The following table gives Fermi velocity and density of states near the Fermi level for 9 crystals that contain copper. The values were obtained with LDA, as implemented in Quantum ESPRESSO. The geometries were taken from an earlier relaxation with PBEsol. The mean atomic mass is not a calculated result but follows directly from the formula.

```
crystal   structure  mean atomic mass (u)  mean Fermi velocity (×10⁵ m/s)  DOS within 0.2 eV of the Fermi level (states/eV per atom)
CoCu3          R-3m                 62.39                           4.214                                                        0.7
Nb2CuRu        P4mm                 87.61                           3.437                                                        0.7
Cu3Ru          C2/m                 72.93                           4.083                                                        0.5
CoNi2Cu        P3m1                 59.97                           2.620                                                        1.1
CoCu      CsCl type                 61.24                           3.249                                                        0.8
CoCuAgSn      F-43m                 87.26                           4.567                                                        0.7
CuAgPtSn      F-43m                121.30                           9.702                                                        0.3
NiCu3          R-3m                 62.33                           5.483                                                        0.5
Cu2Pt        I4/mmm                107.39                           7.990                                                        0.4
```

CuAgPtSn shows the highest Fermi velocity in the table, 9.702 ×10⁵ m/s, while CoNi2Cu shows the lowest, 2.620 ×10⁵ m/s. The Fermi velocity and the density of states near the Fermi level tend to run in opposite directions: a higher Fermi velocity usually comes with a lower density of states near the Fermi level. CoCuAgSn does not follow this tendency: its Fermi velocity is higher than that of Cu3Ru (4.567 ×10⁵ m/s compared with 4.083 ×10⁵ m/s), yet its density of states near the Fermi level is higher (0.7 states/eV per atom compared with 0.5 states/eV per atom). Of the crystals in the table, 4 contain cobalt. Their mean Fermi velocity is 3.663 ×10⁵ m/s, while the others average 6.139 ×10⁵ m/s.